# Crystals of space group P-6m2 that contain bismuth: Poisson's ratio, maximum zone-centre phonon frequency without LO shift and elastic constant C12 from calculation

The values in the table are the Poisson's ratio, maximum zone-centre phonon frequency without LO shift and elastic constant C12 of 10 crystals of space group P-6m2 that contain bismuth, each calculated with MACE-MPA-0 in MACE.

```
crystal    Poisson's ratio  max. phonon at Γ, no LO shift (cm⁻¹)  C12 (GPa)
Au2SnBi              0.414                                   134       65.0
Mg3BiAs2P            0.390                                   396       52.2
GaNi3Bi              0.373                                   236      108.9
AlNi3Bi              0.355                                   287      115.3
InNi3Bi              0.327                                   217       96.0
Cu2SnBi              0.354                                   185       62.7
Ni2SnBi              0.295                                   207       75.3
In3Pd8Bi             0.413                                   174      127.6
Ni3AgBi              0.425                                   222      115.9
ScAlBi2O6            0.351                                   697      116.4
```

No clear link between the elastic constant C12 and the maximum zone-centre phonon frequency without LO shift emerged from these values. The series AlNi3Bi 115.3 GPa, GaNi3Bi 108.9 GPa, InNi3Bi 96.0 GPa replaced one element by the next one down its group, and the elastic constant C12 dropped with each step.